## Crystals that contain iodine: band gaps

Here we look at 7 crystals that contain iodine. Their band gaps were calculated in SIESTA 5.4.2 with WC, and the table below shows the results. The structures entering these calculations come from an earlier relaxation with PBE. Only the mean atomic mass stands apart here, as it is obtained from the formula and not from the calculations.

```
crystal            band gap (eV)  mean atomic mass (u)
Cs2InCuI6 (Fm-3m)            0.0                   121
Na3LiI4 (R-3m)               3.7                    73
BaI2 (P-62m)                 3.3                   130
AgBiAsI (P3m1)               0.3                   130
Cs2AlCuI6 (Fm-3m)            0.0                   112
CsPbI3 (Pnma)                2.5                   144
Cs2GaCuI6 (Fm-3m)            0.0                   116
```

Knowing the mean atomic mass of a crystal here tells you little about its band gap, since the two show no clear connection.